For 9 crystals that contain germanium, the table gives the densities of states near the Fermi level as calculated with MS2 in GPAW. The crystal structures were relaxed beforehand with r2SCAN, a different method from the one used for these values. One column is not a calculated result: the mean atomic mass, which is fixed by the formula.

```
crystal            DOS within 0.2 eV of the Fermi level (states/eV per atom)  mean atomic mass (u)
Si3Ge2PbC2 (Cmm2)                                                       0.24                    58
LaRhGe3 (I4mm)                                                          0.33                    92
SiGeSn (P3m1)                                                           0.02                    73
CaPd2Ge2 (I4/mmm)                                                       0.50                    80
Ta3Si4Ge2 (Fmm2)                                                        0.26                    89
VW2Si4Ge2 (C2/m)                                                        0.31                    75
TiSiGe (F222)                                                           0.35                    50
V2Si3Ge (C2)                                                            0.47                    43
Co3PtSi2Ge2 (Pm)                                                        0.31                    72
```

Comparing the density of states near the Fermi level with the mean atomic mass does not reveal any clear pattern here. Of all the crystals listed, CaPd2Ge2 has the highest density of states near the Fermi level (0.50 states/eV per atom) and SiGeSn the lowest (0.02 states/eV per atom).